The minimum direct gaps of crystals with the rock-salt structure

Here the calculated minimum direct gaps are shown for 17 crystals with the rock-salt structure. The values come from G0W0@LDA calculations carried out in ABINIT 10.8.3. The calculations start from structures that were relaxed earlier with r2SCAN. No calculation is involved in the mean atomic mass, which is obtained from the formula.

| crystal | minimum direct gap (eV) | mean atomic mass (u) |
|---|---|---|
| KF | 10.2 | 29.0 |
| LiCl | 9.0 | 21.2 |
| KCl | 8.1 | 37.3 |
| NaCl | 8.1 | 29.2 |
| RbCl | 7.7 | 60.5 |
| MgO | 7.7 | 20.2 |
| CaO | 6.6 | 28.0 |
| NaBr | 6.5 | 51.4 |
| KI | 6.0 | 83.0 |
| RbI | 5.9 | 106.2 |
| CaS | 5.1 | 36.1 |
| SrSe | 4.0 | 83.3 |
| TlCl | 4.0 | 119.9 |
| ZnO | 3.8 | 40.7 |
| AgBr | 3.7 | 93.9 |
| SrTe | 3.7 | 107.6 |
| BaTe | 2.9 | 132.5 |

In this table, a higher mean atomic mass mostly goes along with a smaller minimum direct gap. This does not hold for RbCl and CaS. Although RbCl has the higher mean atomic mass of the two (60.5 u against 36.1 u), its minimum direct gap is larger, at 7.7 eV against 5.1 eV. Looking at the minimum direct gap column, KF comes out on top with 10.2 eV and BaTe at the bottom with 2.9 eV. Taken together, the 3 crystals in the table that contain potassium have a mean minimum direct gap of 8.1 eV. For the other crystals, the mean is 5.6 eV.